For 9 crystals of space group I4/mmm, the table reports the elastic constant C12, mean nearest-neighbour distance and band gap. All entries come from WC calculations that we run in SIESTA 5.4.2.

| crystal | C12 (GPa) | mean nearest-neighbour distance (Å) | band gap (eV) |
|---|---|---|---|
| In | 42.56 | 3.30 | 0.000 |
| BaAu2Se2 | 45.30 | 2.92 | 0.000 |
| Ti2N2O | 187.66 | 1.88 | 0.551 |
| Y2GaN3 | 60.53 | 2.21 | 0.596 |
| BaCu2Se2 | 25.14 | 2.68 | 0.376 |
| Sn | 47.58 | 3.30 | 0.000 |
| BaAg2Se2 | 34.04 | 2.89 | 0.712 |
| Y2AuO4 | 181.52 | 2.18 | 0.000 |
| Sr2TiO4 | 67.32 | 2.10 | 1.967 |

A higher elastic constant C12 mostly goes with a smaller mean nearest-neighbour distance in this set. Compared with BaCu2Se2, Sn has a higher elastic constant C12 (47.58 GPa against 25.14 GPa), yet a larger mean nearest-neighbour distance (3.30 Å against 2.68 Å), contrary to the trend. The table spans elastic constant C12 values between 25.14 GPa, for BaCu2Se2, and 187.66 GPa, for Ti2N2O.

Measured band gaps are usually larger than those that WC gives.